### Computed distance to the site's neighbours, change in volume per atom and density of states near the Fermi level for cadmium-doped crystals

Using PBE as implemented in the unnamed plane-wave code, we obtain the distance to the site's neighbours, change in volume per atom and density of states near the Fermi level of 8 cadmium-doped crystals, shown in the table.

| crystal | crystal structure | defect | mean distance to neighbours (Å) | change in volume (%) | DOS within 0.4 eV of the Fermi level (states/eV per atom) |
|---|---|---|---|---|---|
| NaAu2 | cubic Laves | Cd-doped, cell of 24 atoms | 3.315 | -0.59 | 0.259 |
| Ag3Sn | Pmmn | Cd-doped, cell of 32 atoms | 3.052 | 0.84 | 0.288 |
| Cu8Ag3AuSn4 | Cm | Cd-doped, cell of 32 atoms | 2.928 | 0.98 | 0.296 |
| In2Ni3S2 | R-3m | Cd-doped, cell of 28 atoms | 2.812 | -0.07 | 0.478 |
| Zn2NiPd | Pmmm | Cd-doped, cell of 32 atoms | 2.764 | 1.50 | 0.344 |
| AlGaFeCo | P4mm | Cd-doped, cell of 32 atoms | 2.578 | 1.85 | 0.805 |
| TaZnB4 | Pmmm | Cd-doped, cell of 24 atoms | 2.513 | 2.49 | 0.185 |
| AlGaPN | Pmm2 | Cd-doped, cell of 32 atoms | 2.398 | 1.38 | 0.121 |

Of all crystals listed, Cd-doped NaAu2 shows the largest distance to the site's neighbours, at 3.315 Å, while Cd-doped AlGaPN shows the smallest, at 2.398 Å. A larger change in volume per atom largely goes together with a smaller distance to the site's neighbours, though not for every pair of crystals. The tendency does not hold for Cd-doped AlGaFeCo and Cd-doped AlGaPN. With a change in volume per atom of 1.85 %, Cd-doped AlGaFeCo exceeds Cd-doped AlGaPN (1.38 %) in this respect, but its distance to the site's neighbours of 2.578 Å is larger than that of Cd-doped AlGaPN, which is 2.398 Å.